## Densities calculated for crystals of the CsCl type

Calculations with rev-vdW-DF2, run in VASP, gave the densities of 17 crystals of the CsCl type, which are listed in the table. The mean atomic mass was taken from the chemical formula and was not calculated.

```
crystal  mean atomic mass (u)  density (g/cm³)
TaW                       182             18.1
BiI                       168              8.6
FePt                      125             14.9
CuW                       124             14.9
HfCo                      119             12.9
HgCl                      118              8.4
InCd                      114              7.5
YIn                       102              6.5
LuMg                      100              6.6
InBr                       97              5.3
YRh                        96              8.1
YZn                        77              5.7
MgAg                       66              6.1
ZnCu                       64              8.4
TiGa                       59              6.2
AlNi                       43              6.0
TiAl                       37              3.9
```

Of the crystals in the table, TaW had the highest density, at 18.1 g/cm³, and TiAl the lowest density, at 3.9 g/cm³. Across the table, the density was generally higher for crystals whose mean atomic mass was higher. Against this tendency, YIn had a higher mean atomic mass than ZnCu (102 u against 64 u) but a density that was lower (6.5 g/cm³ against 8.4 g/cm³). We traced the lower density of YIn to its volume per atom of 26.001 Å³, against 12.780 Å³ for ZnCu. Its heavier atoms were not enough to offset this.